## Computed minimum direct gap, ionisation energy and electron affinity for a set of films with (001) faces

We begin with a table of 6 films with (001) faces. It shows the minimum direct gap, ionisation energy and electron affinity of each crystal, calculated in VASP with PBE+rVV10L. The crystal structures used here had previously been relaxed with PBEsol.

```
crystal       crystal structure    film  minimum direct gap (eV)  ionisation energy (eV)  electron affinity (eV)
BaSe(001)             rock salt  13.1 Å                      1.8                     4.2                    2.46
CdS2(001)                  Pa-3   9.4 Å                      1.5                     5.0                    3.88
MgZr2O5(001)               Cmcm   5.2 Å                      3.7                     5.4                    2.02
Al2O3(001)                 C2/m  21.9 Å                      2.9                     6.6                    3.73
ZrGeO4(001)              I4_1/a  10.5 Å                      3.9                     7.5                    3.69
SiO2(001)              P4_32_12   8.8 Å                      3.6                     8.1                    4.56
```

In most cases, a crystal whose minimum direct gap is larger also has an ionisation energy that is higher. The trend does not hold for BaSe(001) and CdS2(001). Although the minimum direct gap of BaSe(001) is larger (1.8 eV compared with 1.5 eV), its ionisation energy of 4.2 eV is lower than the 5.0 eV of CdS2(001).